Defect formation energy and maximum atomic spin moment across point defects in crystals that contain oxygen

Each row holds one of 12 point defects in crystals that contain oxygen, with its defect formation energy and maximum atomic spin moment as calculated by PBE in VASP.

<table>
<tr><th>crystal</th><th>crystal structure</th><th>defect</th><th>defect formation energy (eV)</th><th>max. spin moment of an atom (μB)</th></tr>
<tr><td>BiFeO3</td><td>R3c</td><td>O interstitial, cell of 31 atoms</td><td>1.35</td><td>3.69</td></tr>
<tr><td>ZnIn2O4</td><td>spinel</td><td>Zn-on-In antisite, cell of 28 atoms</td><td>2.12</td><td>0.11</td></tr>
<tr><td>ZnFeNiO4</td><td>Imma</td><td>Fe vacancy, cell of 27 atoms</td><td>3.90</td><td>1.75</td></tr>
<tr><td>Ti3WO8</td><td>Cmmm</td><td>O vacancy (site 2 of 3), cell of 23 atoms</td><td>5.58</td><td>0.46</td></tr>
<tr><td>MgZn4O5</td><td>R-3m</td><td>Mg vacancy, cell of 39 atoms</td><td>6.79</td><td>0.12</td></tr>
<tr><td>NaAlO2</td><td>R-3m</td><td>Na-on-Al antisite, +1.2% biaxial strain in the (0001) plane, cell of 28 atoms</td><td>8.07</td><td>0.20</td></tr>
<tr><td>Mg2SiGeO6</td><td>R3</td><td>Mg vacancy (site 1 of 2), cell of 39 atoms</td><td>8.45</td><td>0.21</td></tr>
<tr><td>Mg2VBiO6</td><td>Pnma</td><td>V vacancy, cell of 39 atoms</td><td>12.08</td><td>0.42</td></tr>
<tr><td>KLiTa2O6</td><td>Pmm2</td><td>Ta vacancy, cell of 29 atoms</td><td>13.62</td><td>0.41</td></tr>
<tr><td>HfTi3O8</td><td>P-4m2</td><td>Ti vacancy (site 2 of 2), cell of 47 atoms</td><td>15.09</td><td>0.61</td></tr>
<tr><td>CeO2</td><td>fluorite</td><td>Ce vacancy, cell of 23 atoms</td><td>16.55</td><td>0.36</td></tr>
<tr><td>Hf2SiSnO8</td><td>I-4m2</td><td>Hf vacancy (4-fold site), cell of 23 atoms</td><td>16.83</td><td>0.44</td></tr>
</table>

Across these crystals, the defect formation energy and the maximum atomic spin moment do not relate in any obvious pattern.

Neutral defects only: the energies count atoms as exchanged with the pure elements.